The table lists the band gap, mean nearest-neighbour distance, density and formation energy of 13 crystals that contain selenium. All values were calculated with PBE+D3 in GPAW.

| crystal | structure | band gap (eV) | mean nearest-neighbour distance (Å) | density (g/cm³) | formation energy (eV/atom) |
|---|---|---|---|---|---|
| Au2SeO2 | I4/mmm | 0.000 | 2.392 | 11.317 | 0.558 |
| CdSe | rock salt | 0.000 | 2.833 | 6.986 | -0.534 |
| CdSe | NiAs type | 0.000 | 2.848 | 6.881 | -0.487 |
| Zn2HgTe2Se | P3m1 | 0.000 | 2.586 | 6.474 | -0.361 |
| CdSe | wurtzite | 0.638 | 2.640 | 5.600 | -0.617 |
| Zn3CdTe2Se2 | Cmm2 | 0.788 | 2.543 | 5.595 | -0.526 |
| InSe | P-6m2 | 0.259 | 2.662 | 5.399 | -0.544 |
| GaSe | P6_3mc | 0.734 | 2.470 | 4.901 | -0.610 |
| GaInSeS | R3m | 0.712 | 2.513 | 4.764 | -0.612 |
| GaInSeS | P3m1 | 0.630 | 2.515 | 4.749 | -0.596 |
| GeSeS | C2/m | 0.000 | 2.464 | 4.691 | -0.226 |
| Zn4SeS3 | P-43m | 1.874 | 2.350 | 4.481 | -0.844 |
| Ga2SeS | P3m1 | 1.069 | 2.423 | 4.406 | -0.662 |

The highest formation energy in the table is that of Au2SeO2. The lowest is that of Zn4SeS3. Crystals with a larger band gap mostly have a lower formation energy. This is a tendency, not a strict rule. One exception is Zn3CdTe2Se2 against CdSe (wurtzite). Zn3CdTe2Se2 has the larger band gap (0.788 eV against 0.638 eV). Yet its formation energy is higher: -0.526 eV/atom against -0.617 eV/atom.